# Computed values of longitudinal speed of sound, elastic constant C11 and entropy at 298 K for crystals of the CsCl type

Below are 10 crystals of the CsCl type with their longitudinal speed of sound, elastic constant C11 and entropy at 298 K. All values are calculated, with PET-OMAD-S in UPET 0.3.1.

```
crystal  longitudinal speed of sound (km/s)  C11 (GPa)  entropy at 298 K (J/(K·mol of atoms))
AlIr                                   5.27     349.65                                     27
AlRh                                   6.26     299.35                                     25
AlCo                                   7.24     287.00                                     21
BeAu                                   3.99     194.99                                     35
YAu                                    3.56     129.03                                     50
LuHg                                   2.90     100.57                                     54
MgAg                                   4.07      80.30                                     38
YIn                                    3.67      68.63                                     44
MgHg                                   2.80      63.44                                     46
LiMg                                   5.91      33.47                                     28
```

Of the crystals listed, LuHg has the highest entropy at 298 K (54 J/(K·mol of atoms)) and AlCo the lowest entropy at 298 K (21 J/(K·mol of atoms)). In most pairs of crystals, the one with the higher longitudinal speed of sound has the lower entropy at 298 K. I note YAu and MgHg as one departure from the rule. The longitudinal speed of sound of YAu (3.56 km/s) is higher than that of MgHg (2.80 km/s), and still its entropy at 298 K, 50 J/(K·mol of atoms), is higher than 46 J/(K·mol of atoms). Down the group, each replacement raises the entropy at 298 K: AlCo 21 J/(K·mol of atoms), AlRh 25 J/(K·mol of atoms), AlIr 27 J/(K·mol of atoms).